We look at 11 crystals that contain tantalum. Their volume per atom and density were calculated with PBE. The code was the unnamed code.

| crystal | structure | volume per atom (Å³) | density (g/cm³) |
|---|---|---|---|
| TaZn2Ru | Heusler | 14.64 | 11.70 |
| Ti3TaO8 | P2/m | 11.11 | 5.64 |
| KSc2TaO6 | P4mm | 13.14 | 5.13 |
| LuTaO4 | P1 | 12.92 | 8.99 |
| La2TaPO8 | Cm | 12.69 | 6.74 |
| TaW2Mo2C5 | P3m1 | 10.67 | 12.46 |
| Ta3NbC4 | Pm-3m | 11.23 | 12.64 |
| Ta3Se2 | Aem2 | 24.24 | 9.60 |
| Hf3Ta9In10 | C2/m | 20.69 | 12.08 |
| TaWMo2P4 | Pmm2 | 14.91 | 9.48 |
| TaNb3AsP3 | Cm | 16.39 | 7.95 |

Sorting by density gives no clear order in volume per atom. The two look unrelated in this set. The density follows from two numbers: the mean atomic mass in u and the volume per atom in Å³. Divide the first by the second and multiply by 1.6605. This gives g/cm³. The density ranges from 5.13 g/cm³ for KSc2TaO6 to 12.64 g/cm³ for Ta3NbC4.

With PBE, volumes tend to come out slightly too large. Densities are then slightly too low. Keep in mind that some of these crystals exist only on paper. The calculations do not show which ones can be made.